# Crystals of three elements: formation energy and net spin moment per atom

The table lists the formation energy and net spin moment per atom of 12 crystals of three elements, calculated with PBE in ABINIT.

| crystal | formation energy (eV/atom) | net moment per atom (μB) |
|---|---|---|
| TiFeO3 (R3c) | −2.19 | 0.800 |
| Ca2RuO4 (I4/mmm) | −2.06 | 0.047 |
| MnCrO4 (Cmmm) | −1.79 | 0.164 |
| NbRuO4 (Cmmm) | −1.79 | 0.168 |
| CsCoCl3 (P6_3/mmc) | −1.24 | 0.600 |
| GaCuO2 (P3m1) | −0.99 | 0.047 |
| K2ReI6 (Fm-3m) | −0.77 | 0.333 |
| CdNiO2 (R-3m) | −0.71 | 0.000 |
| MnPtSb (half-Heusler) | −0.39 | 1.357 |
| VWSi4 (Amm2) | −0.13 | 0.087 |
| Co6WMo (P-6m2) | −0.07 | 0.232 |
| MnFeNi2 (P4/mmm) | −0.01 | 1.606 |

Of all entries, MnFeNi2 reaches the largest net spin moment per atom with 1.606 μB, while CdNiO2 stays at 0.000 μB, the smallest value listed. The net spin moment per atom varies without a clear pattern when the crystals are ordered by formation energy. Crystals that contain manganese (3 of them) average 1.042 μB in net spin moment per atom, compared with 0.257 μB for the remaining entries.